The linear thermal expansion coefficient at 300 K, density and entropy at 298 K of crystals that contain titanium as calculated

The table below lists the linear thermal expansion coefficient at 300 K, density and entropy at 298 K of 14 crystals that contain titanium, as I calculated them with PET-OMAD-S in UPET.

| crystal | structure | linear thermal expansion at 300 K (×10⁻⁶/K) | density (g/cm³) | entropy at 298 K (J/(K·mol of atoms)) |
|---|---|---|---|---|
| TiPtSn | half-Heusler | 8 | 10.31 | 33.94 |
| TiAlCuIr | F-43m | 12 | 9.99 | 32.50 |
| TiOs | CsCl type | 7 | 13.79 | 28.70 |
| TiSe | WC type | 10 | 6.39 | 26.52 |
| Ti3Ru4Si | Im-3m | 7 | 8.82 | 24.86 |
| TiNiSi | Pnma | 9 | 5.82 | 22.15 |
| Hf3TiN4 | P4/mmm | 7 | 12.14 | 20.92 |
| Ti3AlC | Pm-3m | 6 | 4.27 | 20.82 |
| HfTi3N4 | Pm-3m | 9 | 7.93 | 17.47 |
| TiBeSi | P6_3/mmc | 8 | 3.83 | 16.91 |
| Zr3TiC4 | Pm-3m | 8 | 6.35 | 16.90 |
| TiAlN2 | I-42d | 3 | 3.80 | 14.12 |
| TiSiC2 | P3m1 | 2 | 3.58 | 13.15 |
| LuTiH4 | P4/mmm | 7 | 7.48 | 11.41 |

I find that a higher entropy at 298 K usually goes with a higher density here. One deviation concerns Ti3AlC and LuTiH4: with 20.82 J/(K·mol of atoms) against 11.41 J/(K·mol of atoms), Ti3AlC has the higher entropy at 298 K, yet its density, 4.27 g/cm³, is lower than the 7.48 g/cm³ of LuTiH4.